Surface energy and mean nearest-neighbour distance computed for films with (100) faces that contain arsenic

The table lists the surface energy and mean nearest-neighbour distance of 11 films with (100) faces that contain arsenic. All values were calculated with SevenNet-l3i5 in SevenNet.

```
crystal,crystal structure,film,surface energy (J/m²),mean nearest-neighbour distance (Å)
NiRhAs(100),P4/nmm,8.9 Å,1.14,2.385
LiFeAs(100),P4/nmm,7.6 Å,0.84,2.447
YZnAsO(100),P4/nmm,7.9 Å,0.83,2.326
Al2Ga3AsP4(100),Imm2,5.9 Å,0.80,2.363
In5AsN4(100),Imm2,7.3 Å,0.78,2.171
SrCoNiAs2(100),I-4m2,4.0 Å,0.72,2.418
BaNiCuAs2(100),I-4m2,6.3 Å,0.52,2.493
AlGa2SbAs2(100),I-4m2,8.2 Å,0.52,2.498
Ga2In3As5(100),Imm2,6.3 Å,0.47,2.549
GaIn2As3(100),Imm2,8.4 Å,0.44,2.542
In2SbAs(100),P-4m2,6.8 Å,0.36,2.756
```

The data show a tendency for the mean nearest-neighbour distance and the surface energy to move in opposite directions. A crystal with a larger mean nearest-neighbour distance mostly has a lower surface energy. One exception concerns NiRhAs(100) and In5AsN4(100). Of the two, NiRhAs(100) has the larger mean nearest-neighbour distance, at 2.385 Å compared with 2.171 Å. Its surface energy of 1.14 J/m² is nevertheless higher than the 0.78 J/m² found for In5AsN4(100). The tendency also fails for LiFeAs(100) and Al2Ga3AsP4(100). Of the two, LiFeAs(100) has the larger mean nearest-neighbour distance, at 2.447 Å, while Al2Ga3AsP4(100) has 2.363 Å. The surface energy of LiFeAs(100), at 0.84 J/m², is higher than that of Al2Ga3AsP4(100), at 0.80 J/m². Of the crystals listed, NiRhAs(100) has the highest surface energy, at 1.14 J/m². The lowest surface energy belongs to In2SbAs(100), at 0.36 J/m². With 2.385 Å and 2.363 Å, the mean nearest-neighbour distances of NiRhAs(100) and Al2Ga3AsP4(100) are close. Their surface energies of 1.14 J/m² and 0.80 J/m² are not. Averaged over the 4 crystals that contain indium, the surface energy is 0.51 J/m². For the rest of the table the mean is 0.77 J/m².